**Calculated effective hole mass and band gap for crystals that contain sulfur**

For 10 crystals that contain sulfur, I give the effective hole mass and band gap below. These are calculated values, obtained with PBE as implemented in SIESTA. All calculations start from structures relaxed with PBEsol.

| crystal | hole mass (mₑ) | band gap (eV) |
|---|---|---|
| LiGaSeS (Pmn2_1) | 0.8 | 0.81 |
| Cd8Se7S (Pm) | 0.2 | 0.82 |
| Zn4Cd6Te3SeS6 (P1) | 0.3 | 1.04 |
| LaNbPb2S5O (Pmm2) | 0.5 | 0.92 |
| NaLiS3 (Cmc2_1) | 1.3 | 0.97 |
| InAg6AuS4 (R-3) | 1.5 | 0.63 |
| Zn3Pb2SeS4 (R3m) | 0.4 | 0.45 |
| Pb6SeS5 (P-6m2) | 0.3 | 1.28 |
| LaNbPb2S3O3 (Pmm2) | 1.0 | 1.54 |
| In2S3 (R-3c) | 0.7 | 0.54 |

I find the largest band gap for LaNbPb2S3O3 (1.54 eV) and the smallest for Zn3Pb2SeS4 (0.45 eV). There is no evident trend connecting the band gap with the effective hole mass in these data. LiGaSeS and Cd8Se7S have nearly the same band gap (0.81 eV and 0.82 eV), but clearly different effective hole masses: 0.8 mₑ and 0.2 mₑ.

As is usual for PBE, the calculated band gaps are likely smaller than measured values.